For 9 nitrogen interstitials, the table gives maximum shift of a host atom and defect formation energy as calculated with PBEsol in the unnamed plane-wave code.

| crystal | crystal structure | defect | max. shift of a host atom (Å) | defect formation energy (eV) |
|---|---|---|---|---|
| BaGa6Ag | P4/mmm | N interstitial, cell of 33 atoms | 0.399 | 0.49 |
| Ir3SnO8 | P2/m | N interstitial, cell of 25 atoms | 0.730 | 3.84 |
| Nb | I4/mmm | N interstitial, +1.5% biaxial strain in the (001) plane, cell of 33 atoms | 0.380 | -2.91 |
| ScAlN2 | P4/mmm | N interstitial, cell of 33 atoms | 0.655 | 1.54 |
| Ti8C5 | R-3m | N interstitial, cell of 27 atoms | 0.091 | -3.98 |
| SrAuSi3 | I4mm | N interstitial, +0.75% biaxial strain in the (001) plane, cell of 26 atoms | 0.413 | -0.20 |
| GaInN2 | P3m1 | N interstitial, cell of 37 atoms | 0.556 | 3.07 |
| ScInN2 | Cm | N interstitial, cell of 37 atoms | 0.470 | 2.50 |
| Pt2SiGe | P2_1/m | N interstitial, cell of 33 atoms | 0.471 | 1.94 |

At the top of the range, the N interstitial in Ir3SnO8 reaches a maximum shift of a host atom of 0.730 Å. At the bottom stands the N interstitial in Ti8C5 with 0.091 Å. The maximum shift of a host atom and the defect formation energy tend to rise together: a crystal whose maximum shift of a host atom is larger usually has a higher defect formation energy. Against the trend, the defect formation energy of the N interstitial in ScAlN2 (1.54 eV) is lower than that of the N interstitial in ScInN2 (2.50 eV), even though the maximum shift of a host atom of the N interstitial in ScAlN2 is larger, 0.655 Å against 0.470 Å.

Here every defect is neutral, and atoms are taken from or added to the pure elements.